# Table of lattice parameter a and density for crystals of space group Pm-3m that contain nitrogen

With PBEsol in the unnamed plane-wave code, the lattice parameter a and density were calculated for 17 crystals of space group Pm-3m that contain nitrogen, and the table collects the results.

| crystal | a (Å) | density (g/cm³) |
|---|---|---|
| GaHg3N | 4.69 | 11.066 |
| HfIn3N4 | 4.66 | 9.493 |
| Cu3AgN | 3.88 | 8.862 |
| Nb4C3N | 4.43 | 8.038 |
| ZnCr3N | 3.77 | 7.306 |
| Zr4CN3 | 4.58 | 7.234 |
| HoY3N4 | 4.84 | 7.129 |
| Zr3TiN4 | 4.48 | 6.950 |
| Sc3HfN4 | 4.47 | 6.881 |
| Ti3CdN | 4.13 | 6.342 |
| La3AlN | 5.03 | 5.979 |
| Sc3InN4 | 4.52 | 5.503 |
| Y3ZnN | 4.71 | 5.486 |
| Sc3ZrN4 | 4.48 | 5.195 |
| Sc3AgN | 4.38 | 5.073 |
| Sc3TiN4 | 4.39 | 4.682 |
| Ca3SiN | 4.74 | 2.526 |

The lattice parameter a ranges from 3.77 Å for ZnCr3N to 5.03 Å for La3AlN. The lattice parameter a does not follow the density in any clear way here. ZnCr3N and Zr4CN3 have nearly the same density, 7.306 g/cm³ and 7.234 g/cm³, but clearly different values of lattice parameter a, 3.77 Å and 4.58 Å.